### Crystals that contain mercury: band gap and volume per atom

Listed here are band gap and volume per atom for 12 crystals that contain mercury. They were obtained from calculations with the unnamed code at the r2SCAN+D4 level.

| crystal | structure | band gap (eV) | volume per atom (Å³) |
|---|---|---|---|
| MgHg3O4 | P3m1 | 0.000 | 15.689 |
| HgO2 | Pa-3 | 0.000 | 13.648 |
| CdHgTeS | R3m | 0.000 | 30.063 |
| MgHg3S2O2 | P3m1 | 0.000 | 19.872 |
| LaHg | CsCl type | 0.000 | 29.350 |
| Hg5TeSe4 | I-4m2 | 0.000 | 30.338 |
| Cd5HgTe4Se2 | P3m1 | 0.434 | 32.686 |
| ZnHgSe2 | Pna2_1 | 0.542 | 25.567 |
| HgTe | P3_221 | 0.781 | 31.471 |
| Mg2CdHg2Te5 | C222 | 1.052 | 34.307 |
| HgH4C3Br2N | P-1 | 2.807 | 15.434 |
| HgH4C3NCl2 | P-1 | 2.972 | 13.871 |

Of the crystals listed, Mg2CdHg2Te5 has the largest volume per atom, at 34.307 Å³, and HgO2 the smallest, at 13.648 Å³. The band gap and the volume per atom show no consistent trend with respect to each other here. Splitting the table by whether the crystals contain tellurium gives mean volumes per atom of 31.773 Å³ for those 5 crystals and 19.062 Å³ for the others.